### Calculated electron affinity, ionisation energy and band gap of films that contain oxygen

This table covers 7 films that contain oxygen. For each, it gives the electron affinity, ionisation energy and band gap. We calculated them with PBE+U in SIESTA 5.4.2.

```
crystal          crystal structure                    film  electron affinity (eV)  ionisation energy (eV)  band gap (eV)
TiO2(001)                     Pbcn                   7.3 Å                    4.15                   6.388          2.242
Zr2Ti2SO7(100)                   –   8 Å, S at the surface                    4.09                   7.200          3.111
ZrTiO4(001)                   P2/c                  10.2 Å                    3.50                   5.883          2.382
HfTiO4(100)                  I-4m2                   3.9 Å                    3.39                   7.112          3.721
BiVO4(110)                I4_1/amd                  10.5 Å                    4.86                   7.476          2.612
Zr2Ti2SeO7(100)                  –  8 Å, Se at the surface                    4.18                   6.956          2.775
Cu2O(111)                    Pn-3m                   9.9 Å                    4.23                   4.935          0.704
```

- Crystals with a higher ionisation energy mostly have a larger band gap as well.
- An exception is BiVO4(110). Its ionisation energy of 7.476 eV is higher than the 7.112 eV of HfTiO4(100). Its band gap of 2.612 eV is smaller than the 3.721 eV of HfTiO4(100).
- The band gap ranges from 0.704 eV for Cu2O(111) to 3.721 eV for HfTiO4(100).